We start with a table of 18 films with (111) faces. Its columns show the mean nearest-neighbour distance and density of states near the Fermi level, each calculated with VASP 6.6.1 at the PBE level.

<table>
<tr><th>crystal</th><th>crystal structure</th><th>film</th><th>mean nearest-neighbour distance (Å)</th><th>DOS within 0.2 eV of the Fermi level (states/eV per atom)</th></tr>
<tr><td>YB6(111)</td><td>Pm-3m</td><td>11.8 Å</td><td>1.81</td><td>0.1</td></tr>
<tr><td>CoSi2(111)</td><td>fluorite</td><td>12.4 Å</td><td>2.30</td><td>0.5</td></tr>
<tr><td>Fe(111)</td><td>bcc</td><td>9.8 Å</td><td>2.40</td><td>1.1</td></tr>
<tr><td>Ni(111)</td><td>fcc</td><td>12.2 Å</td><td>2.47</td><td>1.8</td></tr>
<tr><td>Fe3Ni(111)</td><td>Cu3Au type</td><td>6.2 Å</td><td>2.52</td><td>1.3</td></tr>
<tr><td>Mo(111)</td><td>bcc</td><td>5.4 Å</td><td>2.52</td><td>1.3</td></tr>
<tr><td>Ni3Pd(111)</td><td>–</td><td>8 Å, Ni at the surface</td><td>2.52</td><td>1.8</td></tr>
<tr><td>Cu3Pt(111)</td><td>Cu3Au type</td><td>10.8 Å</td><td>2.61</td><td>0.4</td></tr>
<tr><td>LiZn(111)</td><td>Fd-3m</td><td>10.7 Å</td><td>2.62</td><td>0.4</td></tr>
<tr><td>Ir(111)</td><td>fcc</td><td>6.7 Å</td><td>2.69</td><td>1.3</td></tr>
<tr><td>HfRh3(111)</td><td>Cu3Au type</td><td>9.1 Å</td><td>2.70</td><td>1.0</td></tr>
<tr><td>PtSn2(111)</td><td>fluorite</td><td>15.1 Å</td><td>2.80</td><td>0.5</td></tr>
<tr><td>LaScPt6(111)</td><td>–</td><td>9 Å, La at the surface</td><td>2.81</td><td>0.9</td></tr>
<tr><td>Zr3Al(111)</td><td>Cu3Au type</td><td>5.1 Å</td><td>2.93</td><td>2.0</td></tr>
<tr><td>Au(111)</td><td>fcc</td><td>12.0 Å</td><td>2.94</td><td>0.3</td></tr>
<tr><td>Ge2Sn(111)</td><td>–</td><td>8 Å, Ge at the surface</td><td>2.99</td><td>0.4</td></tr>
<tr><td>AuBi2(111)</td><td>fluorite</td><td>4.1 Å</td><td>3.01</td><td>0.6</td></tr>
<tr><td>La9InSn2(111)</td><td>–</td><td>9 Å, Sn at the surface</td><td>3.43</td><td>1.3</td></tr>
</table>

- Of the crystals in the table, La9InSn2(111) has the largest mean nearest-neighbour distance, at 3.43 Å, and YB6(111) has the smallest, at 1.81 Å.
- If you compare the mean nearest-neighbour distance with the density of states near the Fermi level, you will not find any clear pattern here.
- The mean nearest-neighbour distance of Zr3Al(111) is 2.93 Å, very close to the 2.94 Å of Au(111). Their density of states near the Fermi level, on the other hand, is quite different, at 2.0 states/eV per atom and 0.3 states/eV per atom.